Below are defect formation energy, maximum shift of a host atom and outward shift of the neighbours for 8 palladium vacancies. All numbers come from our own PET-MAD-S 1.6 calculations in UPET.

| crystal | crystal structure | defect | defect formation energy (eV) | max. shift of a host atom (Å) | mean outward shift of neighbours (Å) |
|---|---|---|---|---|---|
| LaScPd6 | P4/mmm | Pd vacancy (next to 8 Pd and 4 Sc), cell of 31 atoms | 1.998 | 0.044 | -0.03 |
| Li2AlPd | F-43m | Pd vacancy, cell of 31 atoms | 2.362 | 0.133 | 0.01 |
| Al3Pd2 | P-3m1 | Pd vacancy, cell of 29 atoms | 0.768 | 0.082 | -0.03 |
| PdS | P4_2/m | Pd vacancy (site 2 of 3), cell of 31 atoms | 2.404 | 0.054 | 0.02 |
| Pd | fcc | Pd vacancy, cell of 26 atoms | 1.562 | 0.045 | -0.05 |
| NaPd3O4 | Pm-3n | Pd vacancy, cell of 31 atoms | 3.256 | 0.087 | 0.08 |
| PdPt | P4/mmm | Pd vacancy, −0.5% biaxial strain in the (001) plane, cell of 31 atoms | 1.015 | 0.106 | -0.06 |
| LiPd | WC type | Pd vacancy, cell of 35 atoms | 0.897 | 0.051 | -0.02 |

The Pd vacancy in NaPd3O4 has the highest defect formation energy in the table, at 3.256 eV, and the Pd vacancy in Al3Pd2 the lowest, at 0.768 eV. The table shows the defect formation energy mostly following the outward shift of the neighbours: larger outward shift of the neighbours, higher defect formation energy. Not every pair follows the pattern. For the Pd vacancy in Al3Pd2 and the Pd vacancy in PdPt, the outward shifts of the neighbours are -0.03 Å and -0.06 Å, so the Pd vacancy in Al3Pd2 has the larger outward shift of the neighbours, yet the defect formation energies are 0.768 eV and 1.015 eV, and the defect formation energy of the Pd vacancy in Al3Pd2 is the lower one.

The defects are neutral, and their energies refer to atoms exchanged with the pure elements.